### Bulk modulus and Debye temperature of crystals of four elements

Below are the bulk modulus and Debye temperature for 18 crystals of four elements. All values were calculated with MACE-MPA-0 using MACE.

\begin{tabular}{lrrr}
\hline
crystal & structure & bulk modulus (GPa) & elastic Debye temperature (K) \\
\hline
ScAl6GaN8 & C2/m & 229.41 & 923.4 \\
TiCrAlC & P3m1 & 168.91 & 690.6 \\
SrTi2PbO6 & Fm-3m & 174.18 & 551.6 \\
AlCo4SiO8 & F-43m & 172.75 & 514.5 \\
AlGa2Cu3O6 & C2/m & 142.11 & 485.7 \\
TaCoIrRu & Pmmm & 298.08 & 418.4 \\
Al2B2SbP3 & Fmm2 & 87.13 & 415.9 \\
Ba2RuSnO6 & C2/m & 117.79 & 392.8 \\
Ba2TaSnO6 & R-3m & 81.73 & 364.9 \\
La2TiPbO6 & R-3 & 96.69 & 321.9 \\
TiTaRuW & F-43m & 271.22 & 321.6 \\
Ti3PdSi2Ge2 & Pm & 103.53 & 320.1 \\
Ba4SnPbO8 & P2/m & 78.74 & 288.0 \\
GaIn2As2P & Imm2 & 59.29 & 256.5 \\
Hf2ZnHgO6 & R3 & 89.14 & 253.5 \\
Zr2Hf2SeS7 & Cm & 37.17 & 252.8 \\
K3NaTe2O6 & P-3 & 26.55 & 247.2 \\
Na2GaInS4 & I-4 & 33.14 & 232.4 \\
\hline
\end{tabular}

TaCoIrRu has the highest bulk modulus in the table, 298.08 GPa, and K3NaTe2O6 the lowest, 26.55 GPa. In most cases, a crystal with a higher Debye temperature also has a higher bulk modulus. AlGa2Cu3O6 goes against this tendency. Its Debye temperature is higher than that of TiTaRuW (485.7 K against 321.6 K), yet its bulk modulus, 142.11 GPa, is lower than the 271.22 GPa of TiTaRuW. The 3 crystals that contain ruthenium have a mean bulk modulus of 229.03 GPa. For the others, the mean is 105.36 GPa.